The following table summarizes calculated band gaps for 6 crystals with the rutile structure. The calculations employed SCAN as implemented in VASP. All calculations were performed on structures previously relaxed at the PBE level. Values of the mean atomic mass follow from the formula of each crystal and are not calculation results.

\begin{tabular}{lrr}
\hline
crystal & mean atomic mass (u) & band gap (eV) \\
\hline
ZrO2 & 41 & 4.030 \\
PbBr2 & 122 & 2.872 \\
SnO2 & 50 & 1.125 \\
VO2 & 28 & 0.000 \\
Hg2B & 137 & 0.000 \\
IrO2 & 75 & 0.000 \\
\hline
\end{tabular}

Within this table, no clear relation between the mean atomic mass and the band gap is apparent.